**Computed Young's modulus and elastic constant C44 across crystals of space group P3m1 that contain selenium**

Calculated values of Young's modulus and elastic constant C44 are given for 13 crystals of space group P3m1 that contain selenium. The calculations used PET-OMat-S+D3(BJ) in UPET 0.3.1.

| crystal | Young's modulus (GPa) | C44 (GPa) |
|---|---|---|
| Al2In2Se3S | 45 | 10 |
| Ga4Te3Se | 38 | 9 |
| ZrTiSe2S2 | 67 | 17 |
| MgZn2CdSe4 | 52 | 16 |
| Zn3Te2Se | 59 | 20 |
| ZnBeTeSe | 82 | 25 |
| Hg3Te2Se | 34 | 11 |
| Pt4SeS7 | 111 | 42 |
| Cd3Te2Se | 34 | 11 |
| Zn3HgSe4 | 58 | 20 |
| ZnCdSe2 | 50 | 16 |
| TiSn2Se3S3 | 53 | 11 |
| ZnCd2Te2Se | 41 | 12 |

Crystals that contain sulfur (4 in the table) average 69 GPa in Young's modulus, and the rest 50 GPa. On the whole, the Young's modulus rises with the elastic constant C44. Hg3Te2Se and Al2In2Se3S run against this: Hg3Te2Se has the higher elastic constant C44 (11 GPa against 10 GPa), yet its Young's modulus is lower, 34 GPa against 45 GPa.